### Densities of states near the Fermi level of crystals that contain lead

Calculations with PBE in SIESTA give the densities of states near the Fermi level of the 13 crystals that contain lead listed in the table below. The mean atomic mass in the table is not a result of the calculations. It follows directly from the formula.

```
crystal,structure,DOS within 0.2 eV of the Fermi level (states/eV per atom),mean atomic mass (u)
PbTe,CsCl type,0.576,167
Pt2SiPb,Pmc2_1,0.432,156
LaInPb,I4_1md,0.617,154
Ca2Au2Pb,P4/mbm,0.412,136
Zr3Cu4Pb2,P-62m,0.454,105
SiSnPbC,P3m1,0.308,92
Mg2Pb,antifluorite,0.104,85
LiLaPbP2,Pmmm,0.300,83
HfRuPb2O6,P4/mmm,0.332,79
NbSnPb2O6,Pmm2,0.129,72
BaZrNbPbO6,Pmm2,0.310,62
Sc2SnPbO6,P4/mmm,0.707,51
BaAl2PbO6,P4/mmm,0.645,49
```

The highest density of states near the Fermi level in the table belongs to Sc2SnPbO6 (0.707 states/eV per atom), the lowest to Mg2Pb (0.104 states/eV per atom). For the crystals at hand, the density of states near the Fermi level does not follow the mean atomic mass in any recognisable way.